**Computed ionisation energy and band gap for films with (100) faces**

This section records the ionisation energy and band gap calculated for 8 films with (100) faces. All values came from PBEsol calculations carried out in GPAW. Before these calculations, the structures had been relaxed using PBE.

| crystal | crystal structure | film | ionisation energy (eV) | band gap (eV) |
|---|---|---|---|---|
| Pb3SeS2(100) | C2/m | 12.9 Å | 4.48 | 0.954 |
| SrAgSeF(100) | P4/nmm | 4.2 Å | 4.48 | 1.055 |
| Si5Ge(100) | Imm2 | 5.8 Å, H-capped | 4.72 | 1.465 |
| Y2Si3N4O3(100) | P-42_1m | 11.5 Å | 4.61 | 1.649 |
| Ga2O3(100) | C2/m | 12.1 Å | 7.09 | 1.927 |
| ZrO2(100) | P4_2/nmc | 9.1 Å | 5.13 | 2.848 |
| MgTaNbO6(100) | P4_2nm | 4.8 Å | 8.07 | 2.876 |
| CsClO3(100) | Pmn2_1 | 13.1 Å | 6.26 | 5.244 |

The table showed a tendency for the band gap to be larger in crystals where the ionisation energy was higher. One exception was Si5Ge(100), whose ionisation energy of 4.72 eV was higher than the 4.61 eV of Y2Si3N4O3(100), while its band gap, 1.465 eV, was smaller than that of Y2Si3N4O3(100), 1.649 eV. The largest band gap in the table was that of CsClO3(100) (5.244 eV), and the smallest was that of Pb3SeS2(100) (0.954 eV).